A comparison of minimum direct gaps among crystals that contain phosphorus

The following table summarises calculated minimum direct gaps for 7 crystals that contain phosphorus, obtained with HSE06 in PySCF. Structural relaxation had been carried out with PBE before the properties were calculated. The mean atomic mass given in the table is not a calculated result but follows directly from the chemical formula.

| crystal | minimum direct gap (eV) | mean atomic mass (u) |
|---|---|---|
| AlIn3SbP3 (Pmm2) | 1.0 | 73 |
| Ga4SbAsP2 (P-42m) | 0.8 | 67 |
| Al3SbP2 (P3m1) | 1.3 | 44 |
| AlInP2 (P-4m2) | 2.4 | 51 |
| Al2AsP (R3m) | 2.9 | 40 |
| Al2SbP (P-4m2) | 1.2 | 52 |
| HgSiPN (P3m1) | 0.8 | 68 |

- In these crystals, a higher mean atomic mass generally goes along with a smaller minimum direct gap.
- A counterexample is provided by AlIn3SbP3, whose mean atomic mass of 73 u is higher than the 67 u of Ga4SbAsP2, while its minimum direct gap of 1.0 eV is larger than that of Ga4SbAsP2, which is 0.8 eV.
- The 4 crystals that contain antimony have a mean minimum direct gap of 1.1 eV, while the mean for the remaining crystals is 2.0 eV.
- The mean atomic mass is nearly identical for AlInP2 and Al2SbP, at 51 u and 52 u, but their minimum direct gap differs markedly, being 2.4 eV and 1.2 eV respectively.